## Computed formation energy, longitudinal speed of sound, bulk modulus and Young's modulus of selected crystals of space group Pmm2

Calculations were carried out with UPET 0.3.1 at the PET-MAD-S 1.6 level for 10 crystals of space group Pmm2. The formation energy, longitudinal speed of sound, bulk modulus and Young's modulus obtained are listed below.

| crystal | formation energy (eV/atom) | longitudinal speed of sound (km/s) | bulk modulus (GPa) | Young's modulus (GPa) |
|---|---|---|---|---|
| Si3PbC4 | 0.2449 | 7.968 | 190.26 | 328.57 |
| TaWMo2P4 | −0.6775 | 6.144 | 199.07 | 302.61 |
| ZrHf3CN3 | −1.7691 | 5.947 | 218.38 | 363.35 |
| TaNb3As2P2 | −0.9034 | 5.909 | 162.71 | 240.98 |
| In4B4As3P5 | 0.0123 | 5.723 | 93.48 | 128.03 |
| Al2Ga2SbAs3 | −0.4364 | 4.925 | 62.58 | 92.24 |
| Al3GaSb2As2 | −0.3790 | 4.865 | 58.33 | 83.92 |
| BaNaLi4Si2 | −0.2136 | 4.781 | 27.01 | 45.14 |
| Al3InSb2As2 | −0.3643 | 4.609 | 55.77 | 74.94 |
| Al2GaInSb2As2 | −0.3394 | 4.441 | 55.35 | 75.32 |

Crystals with a higher Young's modulus tend to have a higher bulk modulus as well. A departure from this tendency is seen for Si3PbC4 and TaWMo2P4. Although the Young's modulus of Si3PbC4 (328.57 GPa) is higher than that of TaWMo2P4 (302.61 GPa), its bulk modulus is lower, at 190.26 GPa against 199.07 GPa. Averaged over the 4 crystals that contain antimony, the Young's modulus is 81.60 GPa. For the remaining crystals, the average is 234.78 GPa.